Calculations with PBE in VASP gave the elastic constant C44, birefringence, static permittivity and refractive index of the 8 crystals of space group R3 in this table.

| crystal | C44 (GPa) | birefringence, extraordinary less ordinary index | static relative permittivity | long-wavelength refractive index |
|---|---|---|---|---|
| KNaTaNbO6 | 14 | -0.062 | 78.8 | 2.3 |
| LiTa2AgO6 | 49 | -0.024 | 61.4 | 2.4 |
| NaLiTa2O6 | 65 | -0.004 | 49.8 | 2.2 |
| Li2TaSbO6 | 119 | 0.057 | 25.9 | 2.2 |
| Zr3Si3N8 | 66 | -0.073 | 23.0 | 2.7 |
| ScIn3O6 | 61 | -0.067 | 15.4 | 2.2 |
| Mg2SiSnO6 | 73 | -0.112 | 11.2 | 1.9 |
| Al5GaN6 | 107 | 0.047 | 9.0 | 2.2 |

The highest elastic constant C44 belongs to Li2TaSbO6, at 119 GPa, and the lowest elastic constant C44 to KNaTaNbO6, at 14 GPa. Where the static permittivity is higher, the elastic constant C44 tends to be lower. Li2TaSbO6 breaks this tendency: its static permittivity is higher than that of ScIn3O6 (25.9 against 15.4), yet its elastic constant C44 is higher (119 GPa against 61 GPa).